### Calculated energy above the bulk, mean nearest-neighbour distance and minimum direct gap of sheets that contain sulfur

We calculated the energy above the bulk, mean nearest-neighbour distance and minimum direct gap of 13 sheets that contain sulfur with PBE+D3(BJ), using VASP, and collect the results here.

```
crystal              form  energy above the bulk (J/m²)  mean nearest-neighbour distance (Å)  minimum direct gap (eV)
SiS2         single layer                         0.306                                 2.15                    2.263
AlInS3           2 layers                         0.318                                 2.40                    1.775
Pt4SeS7          2 layers                         0.625                                 2.40                    1.081
AlBiS3       single layer                         0.344                                 2.42                    1.914
Zr2HfTiS8        2 layers                         0.393                                 2.43                    1.080
W2TeS3       single layer                         0.591                                 2.46                    1.626
Zr3Se2S4     single layer                         0.409                                 2.58                    0.891
ZrHfSe3S         2 layers                         0.437                                 2.61                    0.452
GeSn3Se7S    single layer                         0.361                                 2.63                    0.545
Sb4SeS5          3 layers                         0.363                                 2.70                    0.192
In2Sb2Te3S3  single layer                         0.371                                 2.72                    0.327
SbAsTe2S         2 layers                         0.456                                 2.83                    0.699
Bi4Se5S          2 layers                         0.402                                 2.89                    0.540
```

As a rule, the minimum direct gap is smaller where the mean nearest-neighbour distance is larger, with some exceptions. Compare SbAsTe2S and ZrHfSe3S. The mean nearest-neighbour distance is larger for SbAsTe2S (2.83 Å against 2.61 Å), but the minimum direct gap of SbAsTe2S is larger (0.699 eV against 0.452 eV), contrary to the trend. Comparing Bi4Se5S with Sb4SeS5 gives a further exception. The mean nearest-neighbour distance is larger for Bi4Se5S (2.89 Å against 2.70 Å), but the minimum direct gap of Bi4Se5S is larger (0.540 eV against 0.192 eV).